Crystals of space group P2/m that contain oxygen: lattice parameter a and density

This table holds calculated values for 7 crystals of space group P2/m that contain oxygen. It gives their lattice parameter a and density. CHGNet 0.3.0 in the chgnet package was used. The calculations do not give the mean atomic mass. The formula does.

```json
[
  {"crystal": "HfSn3O8", "mean atomic mass (u)": 55, "a (Å)": 4.85, "density (g/cm³)": 7.261},
  {"crystal": "InCu7O4", "mean atomic mass (u)": 52, "a (Å)": 4.41, "density (g/cm³)": 6.293},
  {"crystal": "Co2NiPdO4", "mean atomic mass (u)": 43, "a (Å)": 4.95, "density (g/cm³)": 6.883},
  {"crystal": "Ta3VO8", "mean atomic mass (u)": 60, "a (Å)": 4.79, "density (g/cm³)": 8.189},
  {"crystal": "HfTiMo2O8", "mean atomic mass (u)": 46, "a (Å)": 4.76, "density (g/cm³)": 6.313},
  {"crystal": "HfV3O8", "mean atomic mass (u)": 38, "a (Å)": 4.60, "density (g/cm³)": 5.822},
  {"crystal": "TiV3O8", "mean atomic mass (u)": 27, "a (Å)": 4.56, "density (g/cm³)": 4.369}
]
```

The density and the lattice parameter a tend to rise together. A higher density mostly goes with a larger lattice parameter a. One exception is Ta3VO8. It has a higher density than Co2NiPdO4 (8.189 g/cm³ against 6.883 g/cm³), but a smaller lattice parameter a (4.79 Å against 4.95 Å). The largest value of the lattice parameter a is 4.95 Å, for Co2NiPdO4. The smallest is 4.41 Å, for InCu7O4.